**Computed formation energy, density and lattice parameter a of crystals of space group P2_1/m that contain carbon**

We report the formation energy, density and lattice parameter a of 11 crystals of space group P2_1/m that contain carbon. All values were obtained from MACE-MPA-0 calculations performed with MACE 0.3.16.

| crystal | formation energy (eV/atom) | density (g/cm³) | a (Å) |
|---|---|---|---|
| ZrTa3C4 | -0.7372 | 12.23 | 7.83 |
| Ta3NbC2 | -0.6113 | 13.15 | 5.43 |
| Na2SiSnCO7 | -2.1313 | 3.16 | 5.39 |
| Nb2Cr2CN | -0.5694 | 7.58 | 6.21 |
| ZrHf2C3 | -0.9754 | 10.48 | 5.73 |
| Na2SnAsCO7 | -1.6848 | 3.33 | 5.51 |
| ZrHfCN | -1.4292 | 10.00 | 5.64 |
| Na2SnPCO7 | -1.9970 | 3.10 | 5.41 |
| SiSn2C | 0.4299 | 5.39 | 6.85 |
| Ti3CN2 | -1.5144 | 5.23 | 5.22 |
| Na2SnSbCO7 | -1.6740 | 3.66 | 5.82 |

The lattice parameter a ranges from 5.22 Å for Ti3CN2 to 7.83 Å for ZrTa3C4. With some exceptions, the crystals with a higher formation energy also show a larger lattice parameter a.

A counterexample is given by Ta3NbC2 and Na2SnSbCO7. With a formation energy of -0.6113 eV/atom, Ta3NbC2 exceeds Na2SnSbCO7 (-1.6740 eV/atom) in this respect, but its lattice parameter a, 5.43 Å, is smaller than the 5.82 Å found for Na2SnSbCO7. Likewise, Nb2Cr2CN does not follow the trend when compared with ZrTa3C4: its formation energy is higher (-0.5694 eV/atom against -0.7372 eV/atom), whereas its lattice parameter a, at 6.21 Å, is smaller than the 7.83 Å of ZrTa3C4.